### Table of surface energy and mean nearest-neighbour distance: films with (11-20) faces that contain palladium

Calculations with MACE-MPA-0 in MACE give the surface energy and mean nearest-neighbour distance of the 7 films with (11-20) faces that contain palladium collected in the table.

| crystal | crystal structure | film | surface energy (J/m²) | mean nearest-neighbour distance (Å) |
|---|---|---|---|---|
| Co2NiPd(11-20) | R-3m | 3.8 Å | 2.1 | 2.3885 |
| PdPtBiSb(11-20) | P3m1 | 8.4 Å | 0.6 | 2.6943 |
| AuPdSn2(11-20) | P-3m1 | 8.3 Å | 0.7 | 2.7372 |
| NiPdSi4(11-20) | R-3m | 7.9 Å | 1.1 | 2.3624 |
| PdAs2O6(11-20) | P-31m | 4.9 Å | 0.4 | 1.8151 |
| FePd(11-20) | R-3m | 5.3 Å | 1.6 | 2.5386 |
| InPdSn(11-20) | P3m1 | 3.4 Å | 0.6 | 2.6632 |

No crystal in the table exceeds AuPdSn2(11-20) in mean nearest-neighbour distance, which reaches 2.7372 Å there, and none falls below PdAs2O6(11-20), at 1.8151 Å. The surface energy and the mean nearest-neighbour distance of these crystals do not appear to be related in any clear way.